Density and mean nearest-neighbour distance for a set of crystals that contain niobium

The density and mean nearest-neighbour distance given here for 8 crystals that contain niobium are calculated values (PBEsol, GPAW).

```json
[
  {"crystal": "Nb2CoNiSi2 (R-3m)", "density (g/cm³)": 6.609, "mean nearest-neighbour distance (Å)": 2.39},
  {"crystal": "TiTaNbN3 (Imm2)", "density (g/cm³)": 9.954, "mean nearest-neighbour distance (Å)": 2.13},
  {"crystal": "ZrNbC2 (R-3m)", "density (g/cm³)": 7.354, "mean nearest-neighbour distance (Å)": 2.26},
  {"crystal": "Ti3NbAl4 (P4/mmm)", "density (g/cm³)": 4.496, "mean nearest-neighbour distance (Å)": 2.79},
  {"crystal": "NbSi2SnC2 (P3m1)", "density (g/cm³)": 5.512, "mean nearest-neighbour distance (Å)": 2.03},
  {"crystal": "ZrHfNb2Si8 (Imm2)", "density (g/cm³)": 6.108, "mean nearest-neighbour distance (Å)": 2.54},
  {"crystal": "TaNbBi2 (Imm2)", "density (g/cm³)": 12.853, "mean nearest-neighbour distance (Å)": 2.85},
  {"crystal": "Nb2PbS (Imm2)", "density (g/cm³)": 9.344, "mean nearest-neighbour distance (Å)": 2.58}
]
```

The data give no indication of a systematic dependence of the density on the mean nearest-neighbour distance. The 3 crystals that contain silicon have a mean density of 6.076 g/cm³, compared with 8.800 g/cm³ for the others. The highest density in the table is found for TaNbBi2, with 12.853 g/cm³. The lowest density is that of Ti3NbAl4, with 4.496 g/cm³.